**Screening of crystals that contain oxygen: mean nearest-neighbour distance and density**

Listed below are the mean nearest-neighbour distance and density of 8 crystals that contain oxygen, as obtained from calculations at the PET-MAD-S 1.6 level with UPET. The column for mean atomic mass is derived from the chemical formulae rather than from the calculations.

```
crystal,mean nearest-neighbour distance (Å),density (g/cm³),mean atomic mass (u)
CuBiTeO (P4/nmm),2.50,8.79,104.0
BaTaO3 (cubic perovskite),2.21,8.91,73.3
Sr3W2O9 (R-3c),2.05,6.91,55.3
GaInCu2O4 (P-3m1),1.91,6.36,47.0
Al4Bi2O9 (Pbam),1.85,6.22,44.7
ZrO2 (Pbcn),2.05,5.47,41.1
ScAl2GaO6 (R3),1.90,4.64,26.5
BPO4 (P1),1.46,2.93,17.6
```

Crystals with a higher density tend to have a higher mean atomic mass as well, although the trend is not without exceptions. BaTaO3 and CuBiTeO go against this tendency. BaTaO3 has the higher density of the two (8.91 g/cm³ against 8.79 g/cm³). Yet its mean atomic mass is lower: 73.3 u against 104.0 u. The density is the mean atomic mass divided by the volume per atom. With the mass in u and the volume in Å³, multiplying by 1.6605 gives the density in g/cm³. The highest density in the table belongs to BaTaO3, with 8.91 g/cm³. At the other end of the range lies BPO4, with 2.93 g/cm³. Calculations of this kind do not establish whether all of these crystals can be made, and some of them exist only on paper.